# Calculated elastic constant C12 and Poisson's ratio for crystals that contain lithium

We calculated the elastic constant C12 and Poisson's ratio of 14 crystals that contain lithium with MACE-MPA-0, using MACE 0.3.16. The results are listed below.

```
crystal              C12 (GPa)  Poisson's ratio
Li6MgCl8 (Fm-3m)          22.5            0.258
KLi2PS4 (I-42m)           23.9            0.275
Li2LaAl3 (P6/mmm)         28.7            0.201
LiLa2ZnTl2 (P-6m2)        29.1            0.242
Li2O (antifluorite)       30.6            0.222
Li5MoAs2N (P4/mmm)        34.8            0.254
Li6CS (P-6m2)             52.3            0.312
Li2TaSbO6 (R-3)           56.5            0.216
LiPdSn2 (Heusler)         58.5            0.410
Li4TaNbVBiO12 (R3)        68.7            0.312
NaLi6BiO6 (R-3m)          70.0            0.345
Li6MgO4 (P6_3mc)          82.0            0.330
LiTi2BiO6 (P4/mmm)        90.4            0.308
LiGaC (P6_3/mmc)         186.7            0.372
```

The Poisson's ratio is highest for LiPdSn2, at 0.410, and lowest for Li2LaAl3, at 0.201. There is a tendency for the Poisson's ratio to be higher when the elastic constant C12 is higher. Li2TaSbO6 and KLi2PS4 go against this tendency. Li2TaSbO6 has the higher elastic constant C12 (56.5 GPa against 23.9 GPa), yet its Poisson's ratio is lower: 0.216 against 0.275.